Let us work through a set of 12 films that contain oxygen. Their ionisation energy and band gap were calculated with CP2K at the PBE level and are listed below. The structures used here were relaxed beforehand with PBEsol.

| crystal | crystal structure | film | ionisation energy (eV) | band gap (eV) |
|---|---|---|---|---|
| SiO2(100) | rutile | 4.2 Å | 9.137 | 4.714 |
| LuTaO4(010) | P2/c | 16.2 Å | 7.733 | 4.128 |
| ZrO2(100) | Pca2_1 | 5.3 Å | 7.380 | 3.801 |
| AlPO4(100) | I-4 | 7.6 Å | 8.382 | 3.786 |
| ZrHfO4(100) | P2_1 | 5.0 Å | 7.331 | 3.390 |
| TiZnO3(11-20) | R-3 | 5.1 Å | 6.855 | 2.808 |
| La2O3(11-20) | P-3m1 | 9.8 Å | 3.736 | 2.691 |
| BaSrSnO4(001) | – | 13 Å, Sr at the surface | 4.487 | 2.496 |
| HfSnO4(010) | P2_1/c | 4.8 Å | 7.720 | 2.407 |
| HfTiO4(001) | P2/c | 10.1 Å | 5.969 | 2.250 |
| MgO(110) | – | 10 Å, Mg at the surface | 4.760 | 2.032 |
| RbAuO2(100) | Cmcm | 9.4 Å | 3.495 | 1.093 |

As a rule, band gap and ionisation energy move together in this table. A larger band gap tends to come with a higher ionisation energy, though not in every case. Compare TiZnO3(11-20) and HfSnO4(010). TiZnO3(11-20) has the larger band gap, 2.808 eV against 2.407 eV. But its ionisation energy, 6.855 eV, is lower than the 7.720 eV of HfSnO4(010). Of all the crystals listed, SiO2(100) has the highest ionisation energy, 9.137 eV, while RbAuO2(100) has the lowest, 3.495 eV.